Computed c-axis lattice thermal conductivity at 300 K and density, crystals of three elements

The table below gives calculated c-axis lattice thermal conductivity at 300 K and density for 17 crystals of three elements, obtained with r2SCAN as implemented in VASP.

```
crystal   structure  c-axis lattice thermal conductivity at 300 K (W/(m K))  density (g/cm³)
BaPdTe       I4_1md                                                    1.89             6.95
MgCd2O3       P-3m1                                                    6.20             6.92
HgCdTe2        P3m1                                                    1.33             6.65
AlGaBi2         R3m                                                   18.10             6.65
MgCd3O4       P-4m2                                                    7.73             5.81
KBiTe2         R-3m                                                    1.10             5.61
MgCd2O3        P3m1                                                    8.35             5.54
Ga2SbAs         R3m                                                   21.79             5.41
Al2GaN3      P4/nmm                                                   15.98             5.31
NbGaO4        I-4m2                                                    3.28             5.16
CsCdP        P4/nmm                                                    0.92             5.08
MgZn3O4       P-4m2                                                   28.55             4.99
CsZnAs        P-6m2                                                    1.72             4.93
Sr2CaTe3      P-3m1                                                    5.92             4.60
Al3InAs4      I-42m                                                   25.15             4.27
KCdP         P4/nmm                                                    1.55             3.91
Na2BrCl      P4/nmm                                                    1.68             2.79
```

Across these entries, c-axis lattice thermal conductivity at 300 K does not follow density in any obvious way. Splitting the table, the 3 crystals that contain aluminium average 19.74 W/(m K) in c-axis lattice thermal conductivity at 300 K, and the remainder 6.57 W/(m K). At 28.55 W/(m K), the c-axis lattice thermal conductivity at 300 K of MgZn3O4 is the highest in the table, whereas that of CsCdP, at 0.92 W/(m K), is the lowest.